Below, 9 films that contain iron are listed together with their net spin moment per atom and work function. All values were obtained from calculations with PBE in GPAW 26.7.0.

```
crystal        crystal structure                     film  net moment per atom (μB)  work function (eV)
FeMo2As3(001)                  –  10 Å, Fe at the surface                       0.4                3.98
Ti2Fe(001)                     –  12 Å, Fe at the surface                       0.7                4.11
Fe2NiRu2(001)                  –   7 Å, Ru at the surface                       1.4                4.51
Fe2Ni3(001)                    –  13 Å, Ni at the surface                       1.5                4.45
Fe2RhRu(110)                   –   8 Å, Rh at the surface                       1.8                4.81
Fe2CoPd(110)              P4/mmm                    5.8 Å                       2.0                4.70
MnFeNi2(110)                Pmmm                    4.2 Å                       2.1                4.54
FeRh(110)              CsCl type                    4.3 Å                       2.2                4.68
MnFe2Co(110)                P4mm                    8.0 Å                       2.2                4.74
```

Among the crystals listed, Fe2RhRu(110) has the largest work function, at 4.81 eV, and FeMo2As3(001) the smallest, at 3.98 eV. Crystals with a larger net spin moment per atom tend to have a larger work function as well. One departure is seen for FeRh(110), whose net spin moment per atom of 2.2 μB is larger than the 1.8 μB of Fe2RhRu(110), while its work function of 4.68 eV is smaller than the 4.81 eV of Fe2RhRu(110).